Minimum direct gap, volume per atom, electronic permittivity and birefringence of crystals of three elements from calculation

In a series of unnamed-code calculations with r2SCAN+D3(BJ)-ATM, the minimum direct gap, volume per atom, electronic permittivity and birefringence were determined for 6 crystals of three elements, and the table summarizes the outcome.

```
crystal                    minimum direct gap (eV)  volume per atom (Å³)  electronic relative permittivity  birefringence, extraordinary less ordinary index
ScAlO3 (R-3c)                                4.521                 9.352                              4.23                                            −0.092
LaAlO3 (R-3c)                                4.430                10.832                              4.40                                            −0.011
AlAgO2 (P6_3/mmc)                            3.031                10.928                              5.32                                            −0.107
SrTiO3 (cubic perovskite)                    2.639                11.850                              5.63                                             0.000
AlAgS2 (P6_3/mmc)                            2.245                19.398                              6.41                                             0.246
Rb2PtCl6 (Fm-3m)                             2.084                26.811                              3.20                                             0.000
```

Of all the crystals listed, Rb2PtCl6 shows the largest volume per atom (26.811 Å³) and ScAlO3 the smallest (9.352 Å³). Without a single exception, the order by volume per atom is the order by minimum direct gap read backwards. LaAlO3 and AlAgO2 have nearly the same volume per atom, 10.832 Å³ and 10.928 Å³, but clearly different values of minimum direct gap, namely 4.430 eV and 3.031 eV.